Calculated values of mean nearest-neighbour distance and surface energy across films with (11-20) faces

We compute the mean nearest-neighbour distance and surface energy of 7 films with (11-20) faces with PET-MAD-S 1.6, using UPET, and collect the results in the table below.

| crystal | crystal structure | film | mean nearest-neighbour distance (Å) | surface energy (J/m²) |
|---|---|---|---|---|
| PbSbAsO6(11-20) | P312 | 10.4 Å | 1.9003 | 0.9 |
| Zr2Hf2N3(11-20) | R3m | 8.1 Å | 2.1469 | 2.4 |
| GaBSbAs(11-20) | R3m | 7.7 Å | 2.1877 | 0.8 |
| AlCu(11-20) | WC type | 7.0 Å | 2.4794 | 1.4 |
| Pb2SeS(11-20) | R-3m | 4.3 Å | 2.7363 | 0.2 |
| ScTlSe2(11-20) | R-3m | 7.8 Å | 2.7429 | 0.5 |
| BaSrI2F2(11-20) | R-3m | 8.5 Å | 2.8538 | 0.1 |

A larger mean nearest-neighbour distance mostly goes with a lower surface energy in this set. Compared with PbSbAsO6(11-20), Zr2Hf2N3(11-20) has a larger mean nearest-neighbour distance (2.1469 Å against 1.9003 Å), yet a higher surface energy (2.4 J/m² against 0.9 J/m²), contrary to the trend. With 2.8538 Å, BaSrI2F2(11-20) reaches the largest mean nearest-neighbour distance of the set. PbSbAsO6(11-20) marks the other end with 1.9003 Å.